Below are lattice parameter b, minimum direct gap and density of 6 crystals of space group Pnma that contain oxygen, calculated with PBE+D3 using SIESTA.

| crystal | b (Å) | minimum direct gap (eV) | density (g/cm³) |
|---|---|---|---|
| LuInO3 | 8.28 | 2.39 | 8.6 |
| SrSnO3 | 8.19 | 1.74 | 6.1 |
| CdSnO3 | 8.02 | 0.56 | 7.3 |
| ZnSnO3 | 7.91 | 0.89 | 6.7 |
| MgSnO3 | 7.83 | 1.68 | 5.5 |
| Mg2SiO4 | 6.03 | 4.64 | 3.1 |

As a rule, the entries with a larger lattice parameter b are also those with a higher density. Compare SrSnO3 with CdSnO3. SrSnO3 has the larger lattice parameter b, 8.19 Å against 8.02 Å, and still its density of 6.1 g/cm³ is lower than the 7.3 g/cm³ of CdSnO3.